Boron-doped crystals that contain carbon: computed distance to the site's neighbours and maximum gap near the Fermi level

Using Quantum ESPRESSO 7.5 at the PBEsol level, we obtain the distance to the site's neighbours and maximum gap near the Fermi level of 7 boron-doped crystals that contain carbon, listed in the table.

```json
[
  {"crystal": "Si5SnC6", "crystal structure": "P3m1", "defect": "B-doped, cell of 48 atoms", "mean distance to neighbours (Å)": 1.79, "max. gap near the Fermi level (eV)": 1.195},
  {"crystal": "SiC", "crystal structure": "wurtzite", "defect": "B-doped, cell of 36 atoms", "mean distance to neighbours (Å)": 1.94, "max. gap near the Fermi level (eV)": 1.802},
  {"crystal": "SiCO4", "crystal structure": "C222_1", "defect": "B-doped, cell of 24 atoms", "mean distance to neighbours (Å)": 1.45, "max. gap near the Fermi level (eV)": 6.337},
  {"crystal": "SnC", "crystal structure": "zinc blende", "defect": "B-doped, cell of 32 atoms", "mean distance to neighbours (Å)": 2.20, "max. gap near the Fermi level (eV)": 0.722},
  {"crystal": "C", "crystal structure": "diamond", "defect": "B-doped, cell of 54 atoms", "mean distance to neighbours (Å)": 1.58, "max. gap near the Fermi level (eV)": 3.799},
  {"crystal": "Ti2Si3C5", "crystal structure": "Cm", "defect": "B-doped, cell of 30 atoms", "mean distance to neighbours (Å)": 2.03, "max. gap near the Fermi level (eV)": 0.412},
  {"crystal": "Si4SnC5", "crystal structure": "P3m1", "defect": "B-doped, cell of 40 atoms", "mean distance to neighbours (Å)": 1.96, "max. gap near the Fermi level (eV)": 1.030}
]
```

- The table shows a tendency for the maximum gap near the Fermi level to decrease as the distance to the site's neighbours increases.
- B-doped SiC departs from this tendency. Its distance to the site's neighbours is larger than that of B-doped Si5SnC6 (1.94 Å against 1.79 Å), but its maximum gap near the Fermi level is larger (1.802 eV against 1.195 eV).
- B-doped SiCO4 has the largest maximum gap near the Fermi level in the table (6.337 eV), and B-doped Ti2Si3C5 has the smallest maximum gap near the Fermi level (0.412 eV).
- For the 3 crystals that contain tin, the mean maximum gap near the Fermi level is 0.982 eV, compared with 3.087 eV for the rest.